# Table of point defects in crystals that contain zirconium with computed gap between filled and empty levels and maximum atomic spin moment

The table below lists gap between filled and empty levels and maximum atomic spin moment for 6 point defects in crystals that contain zirconium, all calculated with HSEsol in VASP. For the structures, we relied on a prior relaxation with PBEsol.

```json
[
  {"crystal": "ZrHf2TiO8", "crystal structure": "Pm", "defect": "Hf vacancy (site 1 of 2), cell of 23 atoms", "gap between filled and empty levels (eV)": 0.0, "max. spin moment of an atom (μB)": 0.81},
  {"crystal": "ZrTi2Pb3O9", "crystal structure": "Pmm2", "defect": "Cu-doped, cell of 30 atoms", "gap between filled and empty levels (eV)": 3.4, "max. spin moment of an atom (μB)": 0.65},
  {"crystal": "BaZrO3", "crystal structure": "cubic perovskite", "defect": "16.7% N", "gap between filled and empty levels (eV)": 0.0, "max. spin moment of an atom (μB)": 0.61},
  {"crystal": "Zr3HfO8", "crystal structure": "Pmm2", "defect": "Nb-doped, cell of 24 atoms", "gap between filled and empty levels (eV)": 1.5, "max. spin moment of an atom (μB)": 0.77},
  {"crystal": "ZrHfO4", "crystal structure": "P2_1/m", "defect": "12.5% F", "gap between filled and empty levels (eV)": 0.5, "max. spin moment of an atom (μB)": 0.38},
  {"crystal": "ZrHf3O8", "crystal structure": "Amm2", "defect": "V-doped, cell of 24 atoms", "gap between filled and empty levels (eV)": 2.7, "max. spin moment of an atom (μB)": 0.98}
]
```

In this table, the gap between filled and empty levels and the maximum atomic spin moment show no clear relation to each other.